Mean nearest-neighbour distance and band gap calculated for crystals of space group R3m that contain sulfur

The table below lists the mean nearest-neighbour distance and band gap of 10 crystals of space group R3m that contain sulfur. All values were calculated with PBEsol in Quantum ESPRESSO.

```
crystal     mean nearest-neighbour distance (Å)  band gap (eV)
ZnBeS2                                    2.150           2.68
BaMgSO                                    2.546           2.52
SrMgSO                                    2.488           2.24
CaMgSO                                    2.409           2.12
ZnBe3Se2S2                                2.163           1.60
CsS3I                                     2.604           1.37
Pb5Se4S                                   2.814           0.54
AgSbS2                                    2.530           0.37
Be5Hg2TeS6                                2.188           0.00
Zn5Hg2TeS6                                2.377           0.00
```

The band gap and the mean nearest-neighbour distance did not appear to be related in any clear way. The mean nearest-neighbour distance increased steadily along the series CaMgSO 2.409 Å, SrMgSO 2.488 Å, BaMgSO 2.546 Å, in which one element moved down its group.

These calculations did not show whether all of these crystals can actually be made, and some of them exist only on paper.